## Minimum direct gaps in a set of crystals that contain lithium

This table covers minimum direct gaps for 13 crystals that contain lithium. The numbers come from calculations. They were run in PySCF with PBE. The geometries were not relaxed in this step. They had been relaxed with PBEsol before. The atomic mass column needs no calculation. The formula fixes it.

```
crystal    structure  minimum direct gap (eV)  mean atomic mass (u)
LiSbSe2         P3m1                      0.3                 71.66
Li2AgSb        F-43m                      0.3                 60.88
LiAsSe2           Cc                      0.6                 59.95
KLiSe2      P6_3/mmc                      0.2                 51.00
Li2CuSb        F-43m                      1.1                 49.80
Li2TaNbO6       I4mm                      2.0                 38.37
Li3Sb          Fm-3m                      2.4                 35.65
LiNbO3          Amm2                      3.3                 29.57
LiNbO3          P4mm                      2.6                 29.57
Li6Br3N        Fm-3m                      2.4                 29.54
Li2ZrN2        P-3m1                      2.4                 26.62
Li3As          Fm-3m                      2.5                 23.94
Li5PS4Cl2       Amm2                      2.7                 22.07
```

There is an inverse trend here. Where the mean atomic mass is higher, the minimum direct gap is mostly smaller. LiNbO3 (Amm2) and Li3As break this trend. LiNbO3 (Amm2) has the higher mean atomic mass of the two, 29.57 u against 23.94 u. Yet its minimum direct gap is larger: 3.3 eV against 2.5 eV. A further exception follows. For LiNbO3 (P4mm), the mean atomic mass is 29.57 u. For Li2ZrN2, it is 26.62 u. So LiNbO3 (P4mm) has the higher mean atomic mass. But the minimum direct gap of LiNbO3 (P4mm) is larger, at 2.6 eV against 2.4 eV for Li2ZrN2. LiNbO3 (Amm2) has the largest minimum direct gap in the table, at 3.3 eV. KLiSe2 has the smallest, at 0.2 eV.